Here we have calculated the net spin moment per atom outside the frozen 4f shells and band gap on the k-point mesh for 14 crystals of four elements, using PBE+U as the method and VASP 6.6.1 as the program, and collected the results in a table. Zero stands for any gap under 0.1 eV.

| crystal | net moment per atom, without frozen 4f (μB) | gap on the k-point mesh (eV) |
|---|---|---|
| TmV3CdO8 (Cc) | 0.308 | 1.3 |
| SrHoFe2O5 (P4/nmm) | 0.111 | 0.9 |
| SmEu2Ru6Sn5 (Immm) | 0.945 | 0.0 |
| HoMn4Cr3O12 (Im-3) | 1.250 | 0.0 |
| TbMn4Co3O12 (Im-3) | 1.100 | 0.0 |
| Gd2Tb2Fe3C6 (R-3m) | 0.598 | 0.0 |
| DyV3B4O12 (R32) | 0.100 | 2.1 |
| K3NdV2O8 (P2_1/m) | 0.000 | 3.6 |
| BaHo2Ni2O7 (C2/m) | 0.167 | 0.0 |
| GdTbP2O8 (I-4m2) | 0.583 | 5.8 |
| PrGdIr2Si2 (P2_1/c) | 1.195 | 0.0 |
| LaNd3Cr4O12 (Pm) | 0.000 | 3.1 |
| Tb2MnSbO7 (Imma) | 0.364 | 0.3 |
| BaPr3Ni2O8 (Amm2) | 0.214 | 0.6 |

If we separate the crystals that contain oxygen from the others, we find a mean net spin moment per atom outside the frozen 4f shells of 0.382 μB for these 11 and 0.913 μB for the remaining ones. As a rule of thumb for this table, a larger band gap on the k-point mesh mostly comes with a smaller net spin moment per atom outside the frozen 4f shells, even if not every pair of crystals follows it.

We should not expect the rule to hold for every pair. For GdTbP2O8 and SrHoFe2O5, the band gap on the k-point mesh values are 5.8 eV and 0.9 eV, so GdTbP2O8 has the larger one, but the net spin moment per atom outside the frozen 4f shells values are 0.583 μB and 0.111 μB, and the net spin moment per atom outside the frozen 4f shells of GdTbP2O8 is larger. A second exception comes from Tb2MnSbO7 and BaHo2Ni2O7. Of the two, Tb2MnSbO7 has the larger band gap on the k-point mesh, 0.3 eV against 0.0 eV, yet its net spin moment per atom outside the frozen 4f shells of 0.364 μB is larger than the 0.167 μB of BaHo2Ni2O7.

It is worth remembering that such calculations say nothing about whether each of these crystals can be produced, and a few of them exist only on paper.